**Degree of spin polarisation near the Fermi level, density of states near the Fermi level and maximum atomic spin moment for a set of crystals that contain cobalt**

Values of degree of spin polarisation near the Fermi level, density of states near the Fermi level and maximum atomic spin moment for 15 crystals that contain cobalt are given below. They were calculated with GPAW 26.7.0 at the PW91 level. The crystal structures were relaxed beforehand with PBEsol. Mean atomic masses are given from the formula and are not calculation results.

```
crystal,degree of spin polarisation (%),DOS within 0.2 eV of the Fermi level (states/eV per atom),max. spin moment of an atom (μB),mean atomic mass (u)
CoAg (WC type),70.33,1.0,1.72,83.40
Fe2Co4GePb (P4/mmm),35.59,0.7,2.67,78.41
FeCoPd2 (Heusler),85.95,1.5,3.01,81.90
Co2Pd5Pt (Pm),56.15,1.1,2.04,105.63
Fe6CoPd (Amm2),50.46,0.8,2.72,62.55
Fe3Co (P4/mmm),12.73,0.7,2.53,56.62
Al3CoCu2 (P4/mmm),16.62,0.3,0.52,44.50
Fe4CoNi (Pm),28.15,0.9,2.50,56.83
Ba2CoWO6 (Fm-3m),99.93,0.5,2.57,61.34
Hf3Co3SiGe2 (P-62m),3.31,0.7,0.19,98.40
FeCoB (Fmmm),18.85,0.8,1.77,41.86
Ti3Co3SiGe2 (P-62m),4.62,0.8,0.10,54.86
Al5CoW2 (P4/mmm),54.49,0.4,1.24,70.19
HfCoNiSi2 (I-4m2),6.30,0.7,0.28,70.46
MnCo2Si (Heusler),99.20,0.3,2.90,50.22
```

For FeCoPd2 the maximum atomic spin moment is 3.01 μB, the largest value here. For Ti3Co3SiGe2 it is 0.10 μB, the smallest value. Crystals with a higher degree of spin polarisation near the Fermi level mostly have a larger maximum atomic spin moment as well. An exception: Al5CoW2 has a higher degree of spin polarisation near the Fermi level than Fe3Co (54.49 % against 12.73 %), yet its maximum atomic spin moment of 1.24 μB is smaller than the 2.53 μB of Fe3Co. CoAg and Fe2Co4GePb also break the trend. The degree of spin polarisation near the Fermi level is higher for CoAg: 70.33 % against 35.59 %. The maximum atomic spin moment of CoAg is nevertheless smaller than that of Fe2Co4GePb, at 1.72 μB against 2.67 μB. The 4 crystals that contain silicon have a mean maximum atomic spin moment of 0.87 μB. The others have a mean of 2.12 μB.

Calculations of this kind do not show whether all of these crystals can be made. Some exist only on paper.